This table gives computed volume per atom, elastic constant C12 and elastic constant C13 for 9 crystals of four elements. The calculations used EAM as implemented in LAMMPS. The calculations do not produce the mean atomic mass. We obtain it from the formula of each crystal.

```
crystal     structure  mean atomic mass (u)  volume per atom (Å³)  C12 (GPa)  C13 (GPa)
FeCoNi5Pt      P4/mmm                 75.42                 11.24        157     162.55
Fe6Co6NiPt       P4mm                 67.32                 11.45        176     169.72
Fe4CoNiPt2        R3m                 91.40                 11.66        171     140.73
FeCoNiPt       P4/mmm                 92.14                 11.86        140     170.22
Co2Ni2CuPd       P3m1                 67.54                 11.96        114      95.20
FeCoNiPd          R3m                 69.97                 12.30        119      95.83
TiTaCu2Ag        I4mm                 92.76                 15.31         47     107.78
Al6NiCuPt2       P3m1                 67.43                 15.84         99      57.67
TiTaAl5Co      P4/mmm                 52.83                 16.04        137      98.71
```

Among these crystals, the elastic constant C13 is highest for FeCoNiPt (170.22 GPa). It is lowest for Al6NiCuPt2 (57.67 GPa). A higher elastic constant C13 usually goes with a higher elastic constant C12 in this set.

An exception appears for FeCoNiPt and Fe4CoNiPt2. Their elastic constants C13 are 170.22 GPa and 140.73 GPa, so the elastic constant C13 of FeCoNiPt is higher. Their elastic constants C12 are 140 GPa and 171 GPa, so the elastic constant C12 of FeCoNiPt is lower. The comparison of TiTaCu2Ag with Co2Ni2CuPd gives another counterexample. For TiTaCu2Ag, the elastic constant C13 is 107.78 GPa, and for Co2Ni2CuPd, it is 95.20 GPa. Despite the higher elastic constant C13, TiTaCu2Ag has an elastic constant C12 of 47 GPa, which is lower than the 114 GPa of Co2Ni2CuPd. The 5 crystals that contain iron have a mean elastic constant C13 of 147.81 GPa. The remaining crystals average 89.84 GPa.